Below, density of states near the Fermi level and maximum atomic spin moment for 11 point defects in crystals that contain cobalt. All of it was calculated in FLEUR at the LDA level. Structure relaxation was done first, with PBEsol, and the values here build on those structures.

| crystal | crystal structure | defect | DOS within 0.4 eV of the Fermi level (states/eV per atom) | max. spin moment of an atom (μB) |
|---|---|---|---|---|
| YCo5 | P6/mmm | 10% Zn | 1.443 | 1.361 |
| Co4PdPt3 | Pmmm | 16.7% Al | 1.303 | 1.609 |
| Fe6Co2Ni3Pt | Amm2 | 16.7% Ru | 1.278 | 2.365 |
| Co7Ir3 | P3m1 | 14.3% Ni | 1.244 | 1.655 |
| CoNiPt | P3m1 | 25% Pd | 1.199 | 1.819 |
| FeCo4Ni | P3m1 | 25% Ga, +1% biaxial strain in the (0001) plane | 1.148 | 1.982 |
| FeCo2Si | Heusler | Zn-doped, cell of 32 atoms | 1.136 | 2.574 |
| Co2Pt | CdI2 type | 25% Cu | 1.064 | 1.700 |
| Co2NiPt | P3m1 | 25% Fe | 1.056 | 2.549 |
| Fe9Co7 | Pm-3m | 11.1% Ru | 1.045 | 2.631 |
| Mn2CoNiP2 | P2_1/m | 25% Fe | 0.759 | 2.155 |

- The highest density of states near the Fermi level belongs to YCo5 with 10% Zn, at 1.443 states/eV per atom, and the lowest density of states near the Fermi level to Mn2CoNiP2 with 25% Fe, at 0.759 states/eV per atom.
- Maximum atomic spin moment and density of states near the Fermi level roughly move against each other: where the maximum atomic spin moment is larger, the density of states near the Fermi level is mostly lower.
- Compare Fe6Co2Ni3Pt with 16.7% Ru and Co2Pt with 25% Cu. The maximum atomic spin moment of Fe6Co2Ni3Pt with 16.7% Ru is larger (2.365 μB against 1.700 μB), but its density of states near the Fermi level is higher (1.278 states/eV per atom against 1.064 states/eV per atom).
- The same thing happens with Zn-doped FeCo2Si and Mn2CoNiP2 with 25% Fe. Zn-doped FeCo2Si has the larger maximum atomic spin moment of the two, 2.574 μB compared with 2.155 μB, and still its density of states near the Fermi level of 1.136 states/eV per atom is higher than that of Mn2CoNiP2 with 25% Fe, which is 0.759 states/eV per atom.